This table gives calculated bulk modulus and Poisson's ratio for 14 crystals of space group Imm2 that contain nitrogen. The calculations used MACE-MPA-0 and were run in MACE.

| crystal | bulk modulus (GPa) | Poisson's ratio |
|---|---|---|
| Hf2Ti2TaN5 | 266.54 | 0.316 |
| HfTiNbN3 | 263.48 | 0.346 |
| Hf3MoN2 | 187.45 | 0.308 |
| Al3P2N | 114.77 | 0.295 |
| Ta2NbN3 | 349.68 | 0.366 |
| ScAlGaN3 | 213.51 | 0.286 |
| AlGaInN3 | 156.75 | 0.282 |
| Zr3MoN2 | 172.26 | 0.318 |
| Ta3WN4 | 354.95 | 0.341 |
| YSc3InN5 | 178.37 | 0.214 |
| NbMoN2 | 383.31 | 0.322 |
| NbVN2 | 326.74 | 0.331 |
| Ti3MoN2 | 177.62 | 0.281 |
| Zr2HfTiNbN5 | 268.07 | 0.317 |

The highest Poisson's ratio belongs to Ta2NbN3 (0.366), the lowest Poisson's ratio to YSc3InN5 (0.214). Crystals with a higher bulk modulus tend to have a higher Poisson's ratio as well.

ScAlGaN3 and Zr3MoN2 run the other way. The bulk modulus of ScAlGaN3, at 213.51 GPa, is higher than the 172.26 GPa of Zr3MoN2, yet the Poisson's ratio of ScAlGaN3 is lower, at 0.286 against 0.318. Crystals that contain niobium (5 of them) average 0.336 in Poisson's ratio, against 0.293 for the remainder.